For 7 crystals that contain cobalt, the densities of states near the Fermi level were calculated with FLEUR at the PBE level. The results are given in the table. The geometries used were obtained from a preceding relaxation with PBEsol. Unlike the other quantities, the mean atomic mass follows from the composition alone and was not obtained from the calculations.

| crystal | DOS within 0.2 eV of the Fermi level (states/eV per atom) | mean atomic mass (u) |
|---|---|---|
| CoPt (Imm2) | 1.039 | 127.0 |
| FeCo2 (C2/m) | 0.883 | 57.9 |
| MnFe2Co (Cmcm) | 0.995 | 56.4 |
| MnFe2Co (P4/mmm) | 1.541 | 56.4 |
| Al2CoNi (P2_1) | 0.767 | 42.9 |
| Al3Co2 (R-3m) | 0.670 | 39.8 |
| MnCoB4 (Pmm2) | 0.264 | 26.2 |

The density of states near the Fermi level ranges from 0.264 states/eV per atom for MnCoB4 to 1.541 states/eV per atom for MnFe2Co (P4/mmm). A higher density of states near the Fermi level is, in most cases, accompanied by a higher mean atomic mass. Not every pair fits. For MnFe2Co (P4/mmm) the density of states near the Fermi level is 1.541 states/eV per atom and the mean atomic mass is 56.4 u. For FeCo2 they are 0.883 states/eV per atom and 57.9 u. The mean atomic mass of MnFe2Co (P4/mmm) is lower, although its density of states near the Fermi level is higher. A mean density of states near the Fermi level of 1.140 states/eV per atom is obtained for the 3 crystals that contain iron, compared with 0.685 states/eV per atom for the rest.